Calculated surface energy and work function of films that contain niobium

Calculated with PBEsol in VASP 6.6.1, the surface energy and work function of 17 films that contain niobium are collected in the table below.

| crystal | crystal structure | film | surface energy (J/m²) | work function (eV) |
|---|---|---|---|---|
| TiTa2NbO8(010) | Imm2 | 6.9 Å | 0.89 | 3.91 |
| NbInSi2(11-20) | R3m | 3.4 Å | 1.06 | 4.46 |
| NbAl12(001) | Im-3 | 11.4 Å | 1.19 | 4.17 |
| NbMoAs2(11-20) | P-6m2 | 4.8 Å | 1.21 | 4.34 |
| NbO2(100) | C2/m | 6.1 Å | 1.42 | 2.84 |
| TaNbCN(010) | Pmm2 | 11.0 Å | 1.56 | 3.56 |
| Ta2NbGe6(001) | C222 | 6.8 Å | 2.09 | 4.39 |
| NbAlCoRu(110) | P4mm | 6.5 Å | 2.10 | 4.64 |
| NbWSi3Ge(010) | Amm2 | 6.9 Å | 2.25 | 4.31 |
| Nb3CN2(001) | Immm | 4.7 Å | 2.26 | 3.66 |
| NbP(110) | I4_1md | 3.5 Å | 2.41 | 4.33 |
| Nb5V2(100) | C2/m | 13.9 Å | 2.45 | 3.94 |
| TaNbN2(11-20) | P-6m2 | 10.3 Å | 2.88 | 4.03 |
| Nb2CN(11-20) | R-3m | 6.3 Å | 2.95 | 3.85 |
| NbVN2(11-20) | P-6m2 | 8.5 Å | 3.13 | 4.03 |
| Nb2WCN2(010) | Amm2 | 7.3 Å | 3.19 | 4.21 |
| Nb2W3(110) | C2/m | 4.3 Å | 3.30 | 4.40 |

Surface energy ranges from 0.89 J/m² for TiTa2NbO8(010) up to 3.30 J/m² for Nb2W3(110). Surface energy and work function do not appear to be related in any clear way here. Averaged over the 3 crystals that contain tungsten, the surface energy is 2.91 J/m², against 1.97 J/m² for the rest.